A comparison of Debye temperature and longitudinal speed of sound across crystals of space group P4/mmm

The Debye temperature and longitudinal speed of sound shown below were computed for 14 crystals of space group P4/mmm using PET-OMat-S in UPET.

```
crystal,elastic Debye temperature (K),longitudinal speed of sound (km/s)
AcLa,112.0,2.2
Sn3PbSe2S2,217.9,3.6
Sc5NiAg4,272.9,4.5
Zn3InSe3S,287.2,4.2
Ga2PtRu,301.2,4.6
Al6PtRh4Ir,350.8,5.3
FeCoPtMo,369.1,5.0
ZrTiPb2O6,448.6,5.8
LiAl3Ni12,474.1,6.0
Mn2AlCo4Ge,531.9,6.7
YHfN2,545.7,6.5
WMoO6,643.3,8.2
Ca2TiMnO6,738.0,8.6
TiVN2,825.6,9.3
```

A higher longitudinal speed of sound generally goes along with a higher Debye temperature in this set. Not every pair follows this pattern. Although Sc5NiAg4 has a higher longitudinal speed of sound than Zn3InSe3S, 4.5 km/s versus 4.2 km/s, its Debye temperature of 272.9 K is lower than that of Zn3InSe3S, which is 287.2 K. The mean longitudinal speed of sound is 7.9 km/s among the 3 crystals that contain titanium and 5.2 km/s among the remaining ones.